### Computed defect formation energy and maximum shift of a host atom across point defects in crystals that contain iridium

The table below lists the defect formation energy and maximum shift of a host atom of 12 point defects in crystals that contain iridium, all calculated with PBEsol in the unnamed code.

```
crystal        crystal structure                                                                        defect  defect formation energy (eV)  max. shift of a host atom (Å)
ScIrAs                     P-62m                                             Ir interstitial, cell of 28 atoms                           3.4                           0.79
Sr3Ir2O7                    Ccce                                    Sr vacancy (8-fold site), cell of 47 atoms                           5.9                           0.21
Ir                           fcc                                              N interstitial, cell of 28 atoms                           3.4                           0.20
Ti2PdIrSi4                    Pm                                    Ti vacancy (site 2 of 2), cell of 31 atoms                           1.5                           0.19
TaCo2Ir                   P4/mmm                                                  Ta vacancy, cell of 31 atoms                           4.8                           0.11
Co3IrSi4                      R3                    Si vacancy (next to 6 Co, 1 Ir and 6 Si), cell of 31 atoms                           2.6                           0.11
Ni5Pt2IrSi8                   Pm                             Pt-on-Ni antisite (site 4 of 5), cell of 32 atoms                          -0.2                           0.11
PaIr3                     P4/mmm  Ir-on-Pa antisite, +2.4% biaxial strain in the (001) plane, cell of 32 atoms                           2.8                           0.09
Ir4SiGe3                      R3                                           Ge-on-Si antisite, cell of 32 atoms                           0.8                           0.07
Ti2Al2NiCu2Ir              P-4m2                                           Al-on-Ir antisite, cell of 32 atoms                           1.7                           0.07
Ni3IrSi4                      Pm                             Ir-on-Ni antisite (site 2 of 3), cell of 32 atoms                          -0.3                           0.07
BaGa6Ir                   P4/mmm                                   Ga vacancy (next to 5 Ga), cell of 31 atoms                           1.3                           0.04
```

Among these crystals, the highest defect formation energy belongs to the Sr vacancy in Sr3Ir2O7 (5.9 eV) and the lowest defect formation energy to the Ir-on-Ni antisite in Ni3IrSi4 (-0.3 eV). On the whole, a higher defect formation energy goes with a larger maximum shift of a host atom in this table. Compared with the Pt-on-Ni antisite in Ni5Pt2IrSi8, the Al-on-Ir antisite in Ti2Al2NiCu2Ir has the higher defect formation energy (1.7 eV against -0.2 eV). Even so, its maximum shift of a host atom is smaller: 0.07 Å against 0.11 Å. Taken on their own, the 3 crystals that contain nickel give a mean defect formation energy of 0.4 eV, against 2.9 eV for the rest. In what follows, defects are neutral, and each energy assumes that atoms are exchanged with the pure elements.